Listed below are 10 crystals of space group Cmcm that contain oxygen with their volume per atom and band gap, as obtained from HSE06 calculations in the unnamed plane-wave code. Unlike the other columns, the mean atomic mass is determined by the composition alone and does not come from the calculations.

```
crystal,mean atomic mass (u),volume per atom (Å³),band gap (eV)
SrO2,39.87,17.36,4.45
BaZnO2,58.68,15.51,3.88
NiMoO4,36.44,12.84,4.27
SrZnO2,46.25,13.84,3.77
MgTi2O5,25.00,11.27,4.54
MgZr2O5,35.84,13.40,6.10
MgVO3,24.65,13.82,4.06
Ba2SrO3,68.38,19.24,3.99
BaNiO2,57.01,15.75,2.78
MgSiO3,20.08,8.09,7.10
```

The band gap ranges from 2.78 eV for BaNiO2 to 7.10 eV for MgSiO3. For most crystals in the table, a higher mean atomic mass is accompanied by a smaller band gap. One deviation is found for SrO2 and MgVO3. The mean atomic mass is 39.87 u for SrO2 and 24.65 u for MgVO3, while the band gap is 4.45 eV and 4.06 eV, so the band gap of SrO2 is larger despite its higher mean atomic mass.